This table holds calculated formation energies for 10 crystals of space group Cm that contain carbon. The method was PBEsol, run in SIESTA 5.4.2. Unlike the other columns, the mean atomic mass is fixed by the formula. It was not calculated.

```
crystal     mean atomic mass (u)  formation energy (eV/atom)
Ge9C                          67                      0.2211
GePb2C                       125                      0.9877
Si4GeC3                       28                      0.5155
Ti3Si3C5                      26                     -0.1011
Si10GeSn4C                    53                      0.2718
Si7SnC4                       30                      0.3592
Ge7Sn3C2                      74                      0.4724
SiGe2C                        46                      0.4898
Si7Ge3SnC                     45                      0.2234
Hf3Nb4C3N4                    71                     -1.3797
```

The table shows no clear relation between the mean atomic mass and the formation energy. Of the crystals listed, 7 contain germanium. Their formation energy averages 0.4545 eV/atom, against -0.3739 eV/atom for the others.